### Table of minimum direct gap, ionisation energy and electron affinity for films that contain aluminium

Each row gives the calculated minimum direct gap, ionisation energy and electron affinity for one of 12 films that contain aluminium. The calculations used PBE, run in GPAW. Relaxation of the structures was done separately, with PBEsol, before the present calculations.

```
crystal              crystal structure                     film  minimum direct gap (eV)  ionisation energy (eV)  electron affinity (eV)
AlN(10-10)                    wurtzite                   16.2 Å                    2.921                    5.65                   2.824
AlInP2(11-20)                     P3m1                    4.0 Å                    2.238                    5.62                   3.533
AlGa2P3(100)                     I-4m2                    5.8 Å                    0.679                    5.51                   5.080
Al2PN(11-20)                       R3m                    6.9 Å                    1.387                    5.25                   3.877
AlGaInAs3(100)                    Imm2                    4.1 Å                    1.533                    5.01                   3.482
Al4Ga2Sb3As3(11-20)                  –   9 Å, As at the surface                    0.889                    4.92                   4.095
Al3Sb2As(11-20)                   P3m1                    8.5 Å                    1.101                    4.82                   4.011
AlIn5As6(010)                       Cm                   19.2 Å                    0.627                    4.79                   4.166
Al2Ga3Sb5(100)                    Imm2                    4.3 Å                    1.332                    4.73                   3.502
AlGa3Sb4(010)                       Cm                   10.8 Å                    0.604                    4.57                   4.059
GaAlN2(110)                          –  10 Å, Al at the surface                    1.429                    4.37                   3.572
ScAl5SeC3S2(10-10)                   –  10 Å, Sc at the surface                    1.544                    3.35                   1.856
```

- A larger minimum direct gap generally goes with a smaller electron affinity.
- AlInP2(11-20) and AlGaInAs3(100) depart from this. AlInP2(11-20) has the larger minimum direct gap (2.238 eV against 1.533 eV), yet its electron affinity is larger (3.533 eV against 3.482 eV).
- At the two ends of the range in electron affinity stand AlGa2P3(100), with 5.080 eV, and ScAl5SeC3S2(10-10), with 1.856 eV.